Calculations with PBE+D3(BJ) in CP2K 2026.2 were carried out for 10 crystals that contain aluminium, and the resulting longitudinal speed of sound and density are collected below.

```
crystal	structure	longitudinal speed of sound (km/s)	density (g/cm³)
Al4As3P	P-43m	6.27	3.4
AlGaIn2Sb4	I-42m	3.71	5.3
Al4AsP3	P-43m	7.30	2.7
K2AlInTe4	I-42m	2.98	4.7
Al3Ga3Sb3AsP2	P31m	5.06	4.4
AlN	NiAs type	11.21	4.1
Al4BiSb3	Pmm2	4.37	4.7
Al4Sb3As	P-43m	4.93	4.1
AlBAs2	P-4m2	6.40	4.3
InAlSb2	I-42d	4.03	5.0
```

For AlN, a longitudinal speed of sound of 11.21 km/s is obtained, the highest in the table. The lowest, 2.98 km/s, is obtained for K2AlInTe4. Crystals with a higher density tend to have a lower longitudinal speed of sound, though not without exceptions. An exception is seen for AlN and Al4As3P: AlN has the higher density of the two (4.1 g/cm³ against 3.4 g/cm³), yet its longitudinal speed of sound is higher (11.21 km/s against 6.27 km/s). A mean longitudinal speed of sound of 3.57 km/s is obtained for the 3 crystals that contain indium, compared with 6.51 km/s for the rest.